**Bulk modulus, transverse speed of sound and elastic constant C11 in crystals that contain phosphorus from calculations**

For 8 crystals that contain phosphorus, the bulk modulus, transverse speed of sound and elastic constant C11 were calculated with PET-OMAD-S. The calculations were done in UPET 0.3.1. The table shows the results.

```
crystal           bulk modulus (GPa)  transverse speed of sound (km/s)  C11 (GPa)
In4Sb3P (P-43m)                47.17                             1.886         64
In5Sb4P (R3m)                  44.08                             1.914         74
In5SbAs2P2 (R3m)               53.69                             2.141         90
KCuP (P6_3/mmc)                45.43                             2.317        100
InP (rock salt)                80.24                             2.523        171
ScP (rock salt)                98.96                             4.150        239
CaRu2P2 (I4/mmm)              113.15                             3.531        285
HfMoPC (P3m1)                 211.75                             3.492        324
```

The columns for bulk modulus and elastic constant C11 show a trend. The elastic constant C11 mostly increases as the bulk modulus increases. Comparing In4Sb3P and In5Sb4P shows an exception. The bulk modulus is higher for In4Sb3P (47.17 GPa) than for In5Sb4P (44.08 GPa). The elastic constant C11, however, is lower for In4Sb3P (64 GPa) than for In5Sb4P (74 GPa). The mean bulk modulus differs between two groups. It is 48.31 GPa for the 3 crystals that contain antimony. It is 109.91 GPa for the others.